For this numerical experiment the heat capacity at 300 K, volume per atom and elastic constant C33 of 10 crystals that contain silver were calculated with PET-OMAD-S, using UPET, and the results are collected in the following table. The column giving the mean atomic mass is determined by the formula of each crystal rather than by the calculations.

```
crystal     structure  mean atomic mass (u)  isobaric heat capacity at 300 K (J/(K·mol of atoms))  volume per atom (Å³)  C33 (GPa)
LiIn2AgTe4        I-4                   107                                                  24.1                32.685      46.61
AlAgTe2         I-42d                    98                                                  23.7                30.014      58.29
AgBiS2           R-3m                    95                                                  25.3                21.236      79.91
LaAgSb2        P4/nmm                   123                                                  25.1                25.474      90.94
Al3Ag           P-6m2                    47                                                  23.9                16.245     137.12
Al3Ag          P4/mmm                    47                                                  24.1                16.138     158.62
ScAg2          I4/mmm                    87                                                  24.4                17.986     176.18
AlAg         I4_1/amd                    67                                                  25.2                16.121     177.27
GaAgO2       P6_3/mmc                    52                                                  20.3                11.930     418.59
GaAgO2           R-3m                    52                                                  20.3                11.929     418.89
```

At the upper end of the elastic constant C33 values stands GaAgO2 (R-3m) with 418.89 GPa, and at the lower end stands LiIn2AgTe4 with 46.61 GPa. On the whole, the volume per atom is smaller where the elastic constant C33 is higher, even if not every pair of crystals follows this pattern. An exception to the trend appears when LaAgSb2 is compared with AgBiS2. The elastic constant C33 of LaAgSb2, 90.94 GPa, is higher than that of AgBiS2, 79.91 GPa, and still its volume per atom is larger, 25.474 Å³ against 21.236 Å³.